Computed refractive index and band gap for crystals of two elements

This table gives calculated refractive index and band gap for 9 crystals of two elements. The calculations used PBE+D3 and were run in Quantum ESPRESSO 7.5. Relaxation of the structures was done separately, with PBE.

```
crystal     structure  long-wavelength refractive index  band gap (eV)
SnO2         I4_1/amd                              2.08          1.292
SiC       zinc blende                              2.64          1.382
GaN          wurtzite                              2.46          1.748
SiC              P3m1                              2.66          1.761
K2Se     antifluorite                              1.82          2.087
K2Te     antifluorite                              1.86          2.132
AlN          wurtzite                              2.13          4.036
MgO         rock salt                              1.80          4.531
SiO2         I4_1/amd                              1.81          5.827
```

The refractive index is highest for SiC (P3m1) (2.66) and lowest for MgO (1.80). The refractive index mostly goes down as the band gap goes up. SiC (P3m1) and SnO2 are an exception. SiC (P3m1) has a larger band gap than SnO2 (1.761 eV and 1.292 eV), but a higher refractive index (2.66 and 2.08). AlN and K2Se break the pattern too. With 4.036 eV, AlN has the larger band gap of the two, while K2Se has 2.087 eV. Even so, AlN has the higher refractive index: 2.13, compared with 1.82 for K2Se. Crystals that contain oxygen (3 of them) average 1.90 in refractive index, against 2.26 for the remainder.